The table lists the density, mean nearest-neighbour distance and band gap of 7 crystals of space group P2_1/m, calculated with rev-vdW-DF2 in VASP 6.6.1.

```json
[
  {"crystal": "Pb3SO6", "density (g/cm³)": 7.53, "mean nearest-neighbour distance (Å)": 1.88, "band gap (eV)": 2.83},
  {"crystal": "Pb3SeO6", "density (g/cm³)": 7.61, "mean nearest-neighbour distance (Å)": 1.97, "band gap (eV)": 2.04},
  {"crystal": "Pb3TeO6", "density (g/cm³)": 7.70, "mean nearest-neighbour distance (Å)": 2.06, "band gap (eV)": 1.08},
  {"crystal": "SnBiSbTe4", "density (g/cm³)": 6.81, "mean nearest-neighbour distance (Å)": 3.07, "band gap (eV)": 0.21},
  {"crystal": "PtSnSe4", "density (g/cm³)": 7.34, "mean nearest-neighbour distance (Å)": 2.59, "band gap (eV)": 0.17},
  {"crystal": "TiSe3", "density (g/cm³)": 5.54, "mean nearest-neighbour distance (Å)": 2.50, "band gap (eV)": 0.00},
  {"crystal": "TiPtSe4", "density (g/cm³)": 7.08, "mean nearest-neighbour distance (Å)": 2.53, "band gap (eV)": 0.00}
]
```

The density and the band gap broadly move together: crystals with a higher density generally have a larger band gap. Compare Pb3TeO6 with Pb3SO6: the density is 7.70 g/cm³ against 7.53 g/cm³, so higher for Pb3TeO6, while the band gap of Pb3TeO6 is smaller, 1.08 eV against 2.83 eV. The highest density belongs to Pb3TeO6 and the lowest density to TiSe3. Averaged over the 3 crystals that contain lead, the density is 7.61 g/cm³. The remaining crystals average 6.69 g/cm³.